## Band gap, electron affinity and ionisation energy of films with (100) faces

For 18 films with (100) faces, the table reports the band gap, electron affinity and ionisation energy, computed at the HSE06 level in VASP. The geometries used here were obtained from an earlier relaxation with PBE.

| crystal | crystal structure | film | band gap (eV) | electron affinity (eV) | ionisation energy (eV) |
|---|---|---|---|---|---|
| ZrO2(100) | P4_2/nmc | 12.7 Å | 4.890 | 1.678 | 6.568 |
| Cu3I2Br(100) | Imm2 | 4.2 Å | 3.217 | 2.459 | 5.677 |
| Li4AgCl5(100) | I4/mmm | 3.7 Å | 4.751 | 2.638 | 7.389 |
| Li3PSe4(100) | I-42m | 6.0 Å | 2.851 | 2.980 | 5.831 |
| Mg6SiGeSn(100) | Imm2 | 4.6 Å | 0.941 | 3.053 | 3.994 |
| SiSn(100) | Pmm2 | 10.7 Å, H-capped | 1.490 | 3.394 | 4.885 |
| Si2Sn(100) | C2/m | 6.2 Å, H-capped | 1.797 | 3.450 | 5.247 |
| SiGe(100) | Pnma | 9.8 Å, H-capped | 1.379 | 3.461 | 4.840 |
| SrBiBrO2(100) | Cmcm | 5.9 Å | 3.573 | 3.547 | 7.120 |
| GaAlAs2(100) | Pmn2_1 | 8.1 Å | 2.225 | 3.560 | 5.786 |
| LaVO4(100) | I4_1/amd | 11.3 Å | 4.337 | 3.685 | 8.021 |
| GaIn2SbAs2(100) | Imm2 | 8.8 Å | 1.495 | 3.732 | 5.227 |
| Ga2InAs3(100) | I-4m2 | 10.4 Å | 1.363 | 3.871 | 5.234 |
| InCuSe2(100) | Pmn2_1 | 4.1 Å | 1.359 | 4.236 | 5.595 |
| Ga3Sb2As(100) | Imm2 | 6.4 Å | 0.781 | 4.337 | 5.118 |
| TiO2(100) | rutile | 13.9 Å | 3.716 | 4.888 | 8.604 |
| SnO2(100) | rutile | 4.8 Å | 3.167 | 6.044 | 9.211 |
| VAlO4(100) | I-4m2 | 7.4 Å | 2.734 | 6.398 | 9.132 |

Across the table, the ionisation energy mostly rises with the band gap, though not in every case. ZrO2(100) and SnO2(100) run against the tendency: with a band gap of 4.890 eV against 3.167 eV, ZrO2(100) has the larger band gap, whereas its ionisation energy, 6.568 eV against 9.211 eV, is lower. The mean band gap is 3.736 eV for the 6 crystals that contain oxygen and 1.971 eV for the rest of the table.